## Volume per atom, density and formation energy of crystals that contain silicon

Calculations with PBEsol, run in VASP 6.6.1, gave the volume per atom, density and formation energy of 13 crystals that contain silicon, which are listed in the table. No calculation was needed for the mean atomic mass, which followed from the formula.

| crystal | volume per atom (Å³) | density (g/cm³) | formation energy (eV/atom) | mean atomic mass (u) |
|---|---|---|---|---|
| Si6GeSn4C (P-4m2) | 22.52 | 4.5 | 0.3692 | 60.7 |
| Y3SiF5 (P-62m) | 17.14 | 4.2 | −3.0149 | 43.3 |
| Zr2Nb2Si3Ge (Pm) | 16.83 | 6.5 | −0.4926 | 65.6 |
| Sc3CuAu2Si3 (Amm2) | 16.33 | 7.6 | −0.8039 | 75.2 |
| Ti2Ta2Si3Ge (Pm) | 15.39 | 8.3 | −0.4282 | 76.8 |
| HfNiSi4 (P2/c) | 14.61 | 6.6 | −0.3340 | 58.3 |
| CoPdRuSi6 (Imm2) | 14.09 | 5.7 | −0.4446 | 48.3 |
| CoPt3Si4 (Cm) | 13.98 | 11.2 | −0.7349 | 94.6 |
| AlCo4Si3Ge4 (I-42m) | 13.67 | 6.5 | −0.3578 | 53.1 |
| CoNi2RuSi8 (Cm) | 13.25 | 5.2 | −0.4917 | 41.8 |
| Co2Pd2Si3Ge (Pm) | 13.21 | 7.7 | −0.5825 | 60.9 |
| HfSi2GeO8 (I-4) | 9.28 | 6.5 | −2.5977 | 36.3 |
| SiC5N8 (R-3m) | 6.74 | 3.5 | 0.8118 | 14.3 |

Across the table, the mean atomic mass was generally higher for crystals whose density was higher. HfSi2GeO8 did not follow this tendency. Its density was higher than that of Si6GeSn4C (6.5 g/cm³ against 4.5 g/cm³), yet its mean atomic mass was lower, at 36.3 u against 60.7 u. Since density is mean atomic mass over volume per atom, the larger volume per atom of Si6GeSn4C (22.52 Å³, compared with 9.28 Å³ for HfSi2GeO8) made it the less dense of the two despite its heavier atoms. Likewise, Zr2Nb2Si3Ge had a mean atomic mass of 65.6 u while HfNiSi4 had one of 58.3 u, which was lower, even though HfNiSi4 had the higher density (6.6 g/cm³ against 6.5 g/cm³). CoPt3Si4 gave the highest density of all the crystals listed (11.2 g/cm³), and SiC5N8 gave the lowest density (3.5 g/cm³).